For 13 films that contain nickel, the work function and density of states near the Fermi level were calculated with vdW-DF-cx using SIESTA, and the results are collected in the table below. Prior to these calculations, the crystal structures were relaxed with PBEsol.

| crystal | crystal structure | film | work function (eV) | DOS within 0.2 eV of the Fermi level (states/eV per atom) |
|---|---|---|---|---|
| FeNi(100) | P4/nmm | 3.7 Å | 4.08 | 1.28 |
| Al4Ni3(001) | C2/m | 9.0 Å | 4.27 | 0.55 |
| TiNiSi4(11-20) | R-3m | 7.3 Å | 4.47 | 0.47 |
| Al2NiRu(110) | P4/mmm | 8.4 Å | 4.71 | 0.54 |
| CoNiRu(010) | Pmm2 | 5.3 Å | 4.67 | 1.63 |
| ZrNiGe2(100) | Pmn2_1 | 7.8 Å | 3.90 | 0.46 |
| Ni2AuSn(001) | Cmcm | 6.4 Å | 4.60 | 0.66 |
| Ni3Sn2Sb2(001) | C2/m | 5.1 Å | 4.20 | 0.57 |
| NiMo(101) | P4/mmm | 6.4 Å | 4.83 | 1.06 |
| NiIr2Si6(100) | I4/mmm | 5.9 Å | 4.79 | 0.37 |
| Al3Ni(11-20) | R-3m | 5.6 Å | 4.12 | 0.47 |
| BeNi(110) | CsCl type | 7.3 Å | 5.17 | 0.48 |
| Fe5CoNi2(010) | Cmm2 | 7.7 Å | 4.70 | 1.05 |

There is no evident relation in this table between the density of states near the Fermi level of a crystal and its work function. The highest density of states near the Fermi level in the table belongs to CoNiRu(010), at 1.63 states/eV per atom, while the lowest is that of NiIr2Si6(100), at 0.37 states/eV per atom.